**Results for crystals of space group P3m1: minimum direct gap, elastic constant C33 and minimum optical phonon frequency**

The table lists the minimum direct gap, elastic constant C33 and minimum optical phonon frequency of 12 crystals of space group P3m1, calculated with PBEsol in SIESTA 5.4.2.

\begin{tabular}{lrrr}
\hline
crystal & minimum direct gap (eV) & C33 (GPa) & min. optical phonon at Γ (cm⁻¹) \\
\hline
Zn2PI & 0.9 & 47 & 52 \\
CdPbTe2 & 1.4 & 52 & 11 \\
MgCdHgSe3 & 0.4 & 71 & 21 \\
Zn2CdHgSe4 & 0.2 & 104 & 17 \\
ZnHg2S3 & 0.2 & 120 & 23 \\
Zn4TeS3 & 0.3 & 124 & 38 \\
ScAgS2 & 1.9 & 140 & 65 \\
LaScO3 & 3.8 & 144 & 139 \\
Al3As2P & 2.2 & 148 & 67 \\
Al3AsP2 & 2.3 & 155 & 75 \\
Ga2CS & 1.3 & 161 & 99 \\
LuYO3 & 4.2 & 191 & 121 \\
\hline
\end{tabular}

Sorting by elastic constant C33 roughly sorts by minimum optical phonon frequency too: a higher elastic constant C33 mostly goes with a higher minimum optical phonon frequency. Compare Zn2CdHgSe4 and Zn2PI: the elastic constant C33 of Zn2CdHgSe4 is higher (104 GPa against 47 GPa), while its minimum optical phonon frequency of 17 cm⁻¹ is lower than the 52 cm⁻¹ of Zn2PI.

Likewise, Al3AsP2 has a higher elastic constant C33 than LaScO3 (155 GPa against 144 GPa) but a minimum optical phonon frequency that is lower (75 cm⁻¹ against 139 cm⁻¹). Crystals that contain cadmium (3 of them) average 76 GPa in elastic constant C33, compared with 137 GPa for the remaining entries. LuYO3 has the highest elastic constant C33, at 191 GPa. Zn2PI has the lowest, at 47 GPa.